# Table: band gap and volume per atom, crystals of 5 elements

Table of band gap and volume per atom, calculated with r2SCAN in VASP, covering 10 crystals of 5 elements. The column of mean atomic mass was worked out from the formulae, not calculated.

```
crystal                 mean atomic mass (u)  band gap (eV)  volume per atom (Å³)
HfSi2Ge4SnO16 (C2/m)                      37            2.9                  9.65
ZrHf2TiWN5 (Imm2)                         75            0.0                 10.95
HfCuAgHgS4 (I-4)                          85            0.8                 22.73
LiHfTiBiO6 (F-43m)                        54            1.8                 12.40
Al2GaInAs3P (Pm)                          62            1.5                 23.44
Zn4In2CuAgSe8 (Amm2)                      81            0.7                 24.45
Hf2Nb2PC2N (I4/mmm)                       76            0.0                 12.97
AlGaIn2As2N2 (Pc)                         63            0.0                 18.89
ZrSi4GeSn2O16 (Fmmm)                      32            3.2                  9.81
Ba4ZrTiSn2O12 (I4/mmm)                    56            2.8                 13.96
```

- Range of volume per atom: from 9.65 Å³ for HfSi2Ge4SnO16 up to 24.45 Å³ for Zn4In2CuAgSe8.
- In crystals whose volume per atom is larger, the mean atomic mass is mostly higher.
- The trend fails for Al2GaInAs3P and Hf2Nb2PC2N. Although the volume per atom of Al2GaInAs3P is larger (23.44 Å³, against 12.97 Å³), its mean atomic mass is lower, at 62 u against 76 u.
- Averaged over the 3 crystals that contain indium, the volume per atom is 22.26 Å³. The remaining crystals average 13.21 Å³.